The following table holds calculated ionisation energy, minimum direct gap and electron affinity for 9 films that contain nitrogen. We run all calculations with vdW-DF-C09 in SIESTA. We take the structures from an earlier relaxation with PBE.

\begin{tabular}{lrrrrr}
\hline
crystal & crystal structure & film & ionisation energy (eV) & minimum direct gap (eV) & electron affinity (eV) \\
\hline
YN(110) & rock salt & 10.4 Å & 2.656 & 0.581 & 2.143 \\
ScGaN2(11-20) & P3m1 & 8.5 Å & 4.272 & 1.793 & 2.495 \\
YScInN3(010) & – & 7 Å, Y at the surface & 3.855 & 1.327 & 2.700 \\
YSc3In3Bi2N9(010) & – & 7 Å, Bi at the surface & 3.681 & 0.577 & 3.104 \\
AlWN2(11-20) & P3m1 & 6.0 Å & 3.914 & 0.403 & 3.577 \\
Sc3Al2N5(100) & C2/m & 13.9 Å & 4.537 & 1.175 & 3.625 \\
ScInN2(10-10) & R-3m & 3.8 Å & 4.484 & 0.482 & 4.003 \\
B7P5N2(110) & – & 11 Å, N at the surface & 5.099 & 0.847 & 4.720 \\
TaNO(001) & P2\_1/c & 10.3 Å & 6.836 & 1.790 & 5.053 \\
\hline
\end{tabular}

In most cases, a larger electron affinity goes together with a higher ionisation energy. The tendency does not hold for YSc3In3Bi2N9(010) and ScGaN2(11-20). With 3.104 eV against 2.495 eV, YSc3In3Bi2N9(010) has the larger electron affinity, yet its ionisation energy (3.681 eV) is lower than that of ScGaN2(11-20) (4.272 eV). The table places TaNO(001) at one end of the electron affinity range, with 5.053 eV, and YN(110) at the other, with 2.143 eV. The 3 crystals that contain yttrium have a mean electron affinity of 2.649 eV, the others one of 3.912 eV.